**Computed Young's modulus and elastic constant C44 in crystals of three elements**

The table below lists the Young's modulus and elastic constant C44 of 10 crystals of three elements, all calculated with vdW-DF-cx in VASP.

| crystal | structure | Young's modulus (GPa) | C44 (GPa) |
|---|---|---|---|
| LaNbO3 | cubic perovskite | 97.06 | 8 |
| ZrGeO3 | cubic perovskite | 184.08 | 46 |
| HfGeO3 | cubic perovskite | 209.49 | 53 |
| GeSnO3 | cubic perovskite | 200.83 | 61 |
| Zn2AgAu | Heusler | 72.95 | 63 |
| LiZn2Au | Heusler | 71.63 | 67 |
| BaNbO3 | cubic perovskite | 240.69 | 77 |
| TiGeO3 | cubic perovskite | 231.67 | 77 |
| ScZn2Au | Heusler | 115.41 | 79 |
| AlGaNi2 | Heusler | 161.28 | 113 |

The elastic constant C44 ranges from 8 GPa for LaNbO3 to 113 GPa for AlGaNi2. Knowing the Young's modulus of a crystal in this set says little about its elastic constant C44.

The series TiGeO3 77 GPa, ZrGeO3 46 GPa, HfGeO3 53 GPa shows no steady trend in elastic constant C44 as one element descends its group. If we separate the 6 crystals that contain oxygen from the rest, their mean elastic constant C44 is 54 GPa, against 80 GPa for the others.